# Computed density, mean nearest-neighbour distance and formation energy for crystals of space group P4/mmm

Using Quantum ESPRESSO at the PBE level, we obtained the density, mean nearest-neighbour distance and formation energy of 18 crystals of space group P4/mmm, as listed below. The mean atomic mass is not a calculated quantity but follows directly from the chemical formula.

```
crystal     density (g/cm³)  mean atomic mass (u)  mean nearest-neighbour distance (Å)  formation energy (eV/atom)
ScBN2                  3.72                  20.9                                2.105                       0.089
BaTi3O6                5.15                  37.7                                2.089                      −2.658
CoNiSi4                4.90                  38.3                                2.321                      −0.433
YSc2InN4               5.68                  43.7                                2.290                      −1.241
Al4NiPd                4.57                  45.5                                2.501                      −0.423
KLaZr2O6               5.29                  45.6                                2.238                      −3.192
Co2PtRuSi8             6.22                  53.2                                2.347                      −0.409
TaInGe2O6              6.60                  53.7                                2.132                      −1.426
FeNi                   8.37                  57.3                                2.517                      −0.075
La2PtSiO6              7.84                  59.7                                2.021                      −2.248
Ba2TaGaO6              7.53                  62.1                                2.161                      −2.676
NaLiSc2Te4             4.92                  78.8                                2.926                      −1.037
Cs3Ag2Cl5              4.47                  79.2                                3.310                      −1.200
HfSnPb2O6              9.45                  80.8                                2.237                      −1.937
BaCa2PbO               5.39                  88.1                                2.758                      −1.406
Zn2NiAu               11.36                  96.6                                2.704                      −0.210
Nb6PdPt               10.30                 107.4                                2.826                      −0.212
TaMo3                 11.95                 117.2                                2.755                      −0.124
```

Crystals with a higher mean atomic mass tend to have a higher density as well. Exceptions do occur. Cs3Ag2Cl5 has a higher mean atomic mass than YSc2InN4 (79.2 u against 43.7 u), yet its density is lower (4.47 g/cm³ against 5.68 g/cm³).

A larger volume per atom (29.408 Å³ against 12.771 Å³) makes Cs3Ag2Cl5 the less dense of the two, although its atoms are heavier than those of YSc2InN4. This follows from density being the mean atomic mass over the volume per atom. A further exception is BaCa2PbO compared with FeNi: its mean atomic mass is higher (88.1 u against 57.3 u), yet its density is lower (5.39 g/cm³ against 8.37 g/cm³). Despite heavier atoms, BaCa2PbO falls below FeNi in density. Each atom of BaCa2PbO occupies 27.154 Å³, compared with 11.363 Å³ in FeNi, and since density is mean atomic mass over volume per atom, this larger volume decides the comparison. Of the crystals in the table, 3 contain scandium. Their mean density is 4.77 g/cm³, whereas that of the others is 7.29 g/cm³. As is usual for PBE, the volumes slightly exceed measured values, which makes the densities slightly too low.